**Crystals of space group P3m1: minimum direct gaps**

This page collects calculated minimum direct gaps for 11 crystals of space group P3m1. The calculations used G0W0@PBE as implemented in ABINIT. The geometries used here were relaxed with PBE in a separate step. The mean atomic mass is not a calculated result. It follows from the formula.

```
crystal     mean atomic mass (u)  minimum direct gap (eV)
LiYSO                         36                    4.098
ScAlInN3                      38                    3.156
ZnBeCdS3                      47                    2.815
MgHgS2                        72                    1.410
Al2InAsP2                     51                    1.401
Cd3SeS2                       80                    1.281
Zn3Te2Se                      88                    1.047
ZnCd2TeSe2                    96                    1.026
Cd2TeSe                      108                    0.762
Al2SbAs                       63                    0.730
InAlSb2                       96                    0.729
```

The minimum direct gap is largest for LiYSO and smallest for InAlSb2, with values of 4.098 eV and 0.729 eV. Crystals with a larger minimum direct gap mostly have a lower mean atomic mass. The tendency does not hold for Zn3Te2Se and Al2SbAs. With a minimum direct gap of 1.047 eV against 0.730 eV, Zn3Te2Se still has a mean atomic mass of 88 u, which is higher than the 63 u of Al2SbAs. Averaged over the 4 crystals that contain sulfur, the minimum direct gap is 2.401 eV. For the rest it is 1.264 eV. Similar minimum direct gaps do not imply similar mean atomic masses: Al2SbAs and InAlSb2 have minimum direct gaps of 0.730 eV and 0.729 eV but mean atomic masses of 63 u and 96 u.